Below are the electron affinity, ionisation energy and minimum direct gap for 11 films with (110) faces. I computed every value with WC in Quantum ESPRESSO 7.5. The crystal structures had been relaxed with r2SCAN before these calculations.

```
crystal        crystal structure             film  electron affinity (eV)  ionisation energy (eV)  minimum direct gap (eV)
Ta2O5(110)                  C2/c            9.1 Å                    3.52                    6.60                    3.100
Na3BrCl2(110)             I4/mmm           11.4 Å                    1.83                    6.51                    4.728
Li2SiO3(110)              Cmc2_1           14.0 Å                    1.34                    5.74                    4.466
GaInS3(110)                 C2/m           11.0 Å                    5.33                    5.53                    0.215
CdGeP2(110)                I-42d            8.1 Å                    4.44                    5.35                    1.019
AlAs(110)            zinc blende           12.0 Å                    4.34                    5.32                    1.524
CdSnP2(110)                I-42d            8.3 Å                    4.35                    5.25                    1.086
SiC(110)             zinc blende  4.6 Å, H-capped                    2.64                    5.22                    2.791
TiCoSb(110)         half-Heusler           12.5 Å                    4.13                    4.38                    0.264
NaSbO2(110)                 C2/c            9.2 Å                    2.20                    4.04                    1.845
BaO2(110)                 I4/mmm           16.0 Å                    1.03                    3.18                    2.150
```

- GaInS3(110) has the largest electron affinity in the table (5.33 eV), and BaO2(110) has the smallest electron affinity (1.03 eV).
- As a rough rule, a larger electron affinity comes with a smaller minimum direct gap in these crystals.
- One exception is Ta2O5(110): its electron affinity is larger than that of NaSbO2(110) (3.52 eV against 2.20 eV), yet its minimum direct gap is larger (3.100 eV against 1.845 eV).
- Taking only the 4 crystals that contain oxygen, I get a mean electron affinity of 2.02 eV. The others give 3.87 eV.